Calculated band gap and ionisation energy of films that contain nitrogen

Using SIESTA with vdW-DF-C09, the band gap and ionisation energy were calculated for 8 films that contain nitrogen, and the results are gathered in the table. The crystal structures had been relaxed beforehand with PBE.

\begin{tabular}{lrrrr}
\hline
crystal & crystal structure & film & band gap (eV) & ionisation energy (eV) \\
\hline
B7P5N2(110) & – & 11 Å, N at the surface & 0.380 & 5.099 \\
ScInN2(10-10) & R-3m & 3.8 Å & 0.482 & 4.484 \\
YN(110) & rock salt & 10.4 Å & 0.513 & 2.656 \\
YSc3In3Bi2N9(010) & – & 7 Å, Bi at the surface & 0.577 & 3.681 \\
Sc3Al2N5(100) & C2/m & 13.9 Å & 0.912 & 4.537 \\
YScInN3(010) & – & 7 Å, Y at the surface & 1.155 & 3.855 \\
TaNO(001) & P2\_1/c & 7.7 Å & 1.825 & 6.746 \\
ScGaN2(11-20) & P3m1 & 10.2 Å & 1.882 & 4.273 \\
\hline
\end{tabular}

For these crystals, the ionisation energy and the band gap appear to vary independently of each other.